**The ionisation energy, band gap and surface energy of films that contain scandium**

For 15 films that contain scandium, the ionisation energy, band gap and surface energy were computed with PBEsol in Quantum ESPRESSO, and the results appear in the table.

| crystal | crystal structure | film | ionisation energy (eV) | band gap (eV) | surface energy (J/m²) |
|---|---|---|---|---|---|
| Sc2AlN3(10-10) | P-3m1 | 8.0 Å | 3.932 | 0.8 | 3.2 |
| Sc3AlN4(010) | C2/m | 7.7 Å | 3.506 | 0.6 | 2.9 |
| Sc5GaN6(010) | C2/m | 14.1 Å | 3.485 | 0.4 | 2.8 |
| YScAl2N4(11-20) | R-3m | 4.7 Å | 3.520 | 0.4 | 2.6 |
| ScInCu2O4(010) | C2/m | 4.9 Å | 4.406 | 0.7 | 1.1 |
| ScGaN2(001) | Fd-3m | 8.7 Å | 4.290 | 1.3 | 1.1 |
| ScAlGaN3(110) | I4mm | 4.3 Å | 4.168 | 1.3 | 1.1 |
| Y2Sc2InN5(010) | Immm | 4.7 Å | 3.622 | 1.0 | 1.0 |
| Sc2Si2O7(110) | C2/m | 15.2 Å | 7.221 | 4.1 | 1.0 |
| ScZnInO4(11-20) | R3m | 3.4 Å | 6.025 | 2.4 | 0.9 |
| ScPO4(110) | I4_1/amd | 7.0 Å | 7.804 | 4.2 | 0.9 |
| ScAuO2(10-10) | P6_3/mmc | 13.9 Å | 5.150 | 1.9 | 0.8 |
| ScTaO4(001) | C2/m | 19.5 Å | 6.747 | 3.4 | 0.7 |
| Sc2O3(0001) | P-3m1 | 16.7 Å | 6.950 | 3.7 | 0.6 |
| LiScTe2(11-20) | R3m | 4.6 Å | 5.638 | 1.7 | 0.1 |

Where the ionisation energy was higher, the band gap was usually larger too. One exception was ScInCu2O4(010) compared with ScAlGaN3(110). Its ionisation energy was higher, at 4.406 eV versus 4.168 eV, but its band gap, at 0.7 eV, was smaller than the 1.3 eV of ScAlGaN3(110). At one end of the range was ScPO4(110), with an ionisation energy of 7.804 eV. At the other was Sc5GaN6(010), with 3.485 eV. The mean ionisation energy was 3.789 eV for the 7 crystals that contain nitrogen and 6.243 eV for the remainder.